Niobium-doped crystals: density of states near the Fermi level, substitution energy and change in volume per atom from calculation

For 7 niobium-doped crystals, the density of states near the Fermi level, substitution energy and change in volume per atom were calculated with r2SCAN in the unnamed plane-wave code, and the table gathers the results.

| crystal | crystal structure | defect | DOS within 0.4 eV of the Fermi level (states/eV per atom) | substitution energy (eV) | change in volume (%) |
|---|---|---|---|---|---|
| ZrPd7As2 | I4/mmm | Nb-doped, cell of 50 atoms | 0.457 | 2.06 | -0.285 |
| Ta2Ni3 | P4/nmm | Nb-doped, cell of 40 atoms | 0.471 | 0.27 | 0.050 |
| VWN2 | Imm2 | Nb-doped, cell of 32 atoms | 0.482 | 0.52 | 1.565 |
| ZrVN2 | P-3m1 | Nb-doped, −4.5% biaxial strain in the (0001) plane, cell of 36 atoms | 0.501 | -0.07 | -0.253 |
| TiAl | C2/m | Nb-doped, cell of 36 atoms | 0.618 | 0.34 | 0.268 |
| Ti4Al3Ga | Pmmm | Nb-doped, cell of 32 atoms | 0.726 | 0.14 | 0.207 |
| PtMo3 | Pm-3n | Nb-doped, cell of 32 atoms | 0.965 | -0.59 | 0.513 |

Sorting the table by substitution energy reveals a broad trend: crystals with a higher substitution energy mostly have a lower density of states near the Fermi level. One pair that goes against it is Nb-doped VWN2 and Nb-doped Ta2Ni3. Although Nb-doped VWN2 has the higher substitution energy, 0.52 eV compared with 0.27 eV, its density of states near the Fermi level of 0.482 states/eV per atom is higher than the 0.471 states/eV per atom of Nb-doped Ta2Ni3. The defect energies are for neutral defects, with atoms exchanged with the pure elements.